Calculated band gaps of crystals of space group C222_1

The table lists the band gaps of 14 crystals of space group C222_1, calculated with r2SCAN in GPAW. The mean atomic mass follows from the formula alone and does not come from the calculations.

```
crystal     mean atomic mass (u)  band gap (eV)
SiO2                        20.0          6.376
Si3GeSnC5                   33.6          1.542
GeO2                        34.9          4.197
CsCuBr3                     87.2          0.343
LaGaSb2                    113.0          0.000
Ga2AgAsSeS                  72.2          0.529
K4ZnBi2                     91.4          0.914
SiGe2                       57.8          1.059
Ti2SiGe3                    57.0          0.000
SnO2                        50.2          2.925
YGaSb2                     100.5          0.000
SnPbF4                      67.0          3.524
Hg3Te2Se                   156.0          0.000
K4ZnSb2                     66.5          1.470
```

The band gap decreases steadily along the series SiO2 6.376 eV, GeO2 4.197 eV, SnO2 2.925 eV, in which a single element moves down its group. Crystals with a higher mean atomic mass tend to have a smaller band gap. The tendency does not hold for K4ZnBi2 and Ti2SiGe3. Although K4ZnBi2 has a higher mean atomic mass, 91.4 u compared with 57.0 u, its band gap of 0.914 eV is larger than the 0.000 eV of Ti2SiGe3.